The table lists electron affinity and minimum direct gap for 9 films that contain oxygen, calculated at the PBEsol level with GPAW 26.7.0.

| crystal | crystal structure | film | electron affinity (eV) | minimum direct gap (eV) |
|---|---|---|---|---|
| MgZnO2(11-20) | – | 8 Å, Mg at the surface | 3.784 | 0.9 |
| Ge3Sn2O10(001) | – | 7 Å, Sn at the surface | 5.514 | 0.2 |
| Y2O3(0001) | – | 10 Å, Y at the surface | 1.148 | 2.6 |
| Si5S2O8(10-10) | – | 7 Å, S at the surface | 5.192 | 1.4 |
| LaCuSeO(100) | P4/nmm | 8.0 Å | 2.263 | 1.5 |
| Y3Al3Se2O7(11-20) | – | 8 Å, Se at the surface | 4.401 | 2.6 |
| In2O3(001) | C2/m | 19.8 Å | 5.792 | 0.8 |
| TiO2(001) | I4_1/amd | 9.6 Å | 4.782 | 1.8 |
| SnSO(001) | P2_13 | 5.7 Å | 5.469 | 0.5 |

Crystals with a larger electron affinity mostly have a smaller minimum direct gap. One departure: Y3Al3Se2O7(11-20) exceeds LaCuSeO(100) in electron affinity (4.401 eV against 2.263 eV), while its minimum direct gap of 2.6 eV is larger than the 1.5 eV of LaCuSeO(100).